**Computed change in volume per atom and distance to the site's neighbours, point defects in crystals that contain silicon**

Entries: 12 point defects in crystals that contain silicon. Columns: change in volume per atom and distance to the site's neighbours, as calculated with r2SCAN in VASP 6.6.1.

| crystal | crystal structure | defect | change in volume (%) | mean distance to neighbours (Å) |
|---|---|---|---|---|
| NaAlSi | P4/nmm | 12.5% Mg | −1.8 | 3.2578 |
| SrAlSi | P-6m2 | Bi-doped, cell of 24 atoms | 2.5 | 2.6972 |
| TiRuSi | Pnma | 25% Al | 1.7 | 2.6496 |
| Si3Ge5 | P3m1 | 8.33% Sb | 2.4 | 2.6252 |
| Si2Ge3Sn | Pmn2_1 | 8.33% Sb | 2.6 | 2.6208 |
| Si7Ge | P3m1 | Bi-doped, cell of 32 atoms | 2.0 | 2.6197 |
| SiGe2 | P3m1 | 12.5% Sb | 5.1 | 2.5789 |
| CoNiPt2Si2 | R3m | 12.5% Zn | 0.5 | 2.4442 |
| Si2GeC | Cmm2 | 25% As | −0.6 | 2.3535 |
| TaSi5C6 | P3m1 | 4.17% P | 2.4 | 2.1804 |
| SiC | rock salt | 6.25% Al | 0.5 | 2.0787 |
| Si3C | R-3m | 16.7% P | 1.3 | 2.0636 |

This table shows no consistent relation between the distance to the site's neighbours and the change in volume per atom. With almost equal distance to the site's neighbours, 2.6197 Å for Bi-doped Si7Ge and 2.5789 Å for SiGe2 with 12.5% Sb, the two still differ clearly in change in volume per atom, at 2.0 % and 5.1 %.